Below are the formation energy and volume per atom of 11 crystals of two elements. We calculated them with r2SCAN, using the unnamed plane-wave code.

| crystal | structure | formation energy (eV/atom) | volume per atom (Å³) |
|---|---|---|---|
| WC | P3m1 | 0.466 | 12.656 |
| Si3Sb4 | Fd-3m | 0.412 | 26.173 |
| SnPb | CsCl type | 0.163 | 29.259 |
| InCu | CsCl type | 0.140 | 16.974 |
| Cd4Ni | I4/mmm | 0.137 | 21.936 |
| FePd | CsCl type | −0.016 | 14.047 |
| WB2 | P6/mmm | −0.050 | 8.746 |
| In6S7 | P2_1/m | −0.727 | 23.418 |
| CdS | P6_3mc | −0.825 | 25.390 |
| Al2Ir | P-62m | −0.832 | 14.435 |
| Cs2O | Pnma | −1.066 | 30.976 |

Do not look for a pattern between formation energy and volume per atom here. The table shows none. The formation energy ranges from −1.066 eV/atom for Cs2O to 0.466 eV/atom for WC.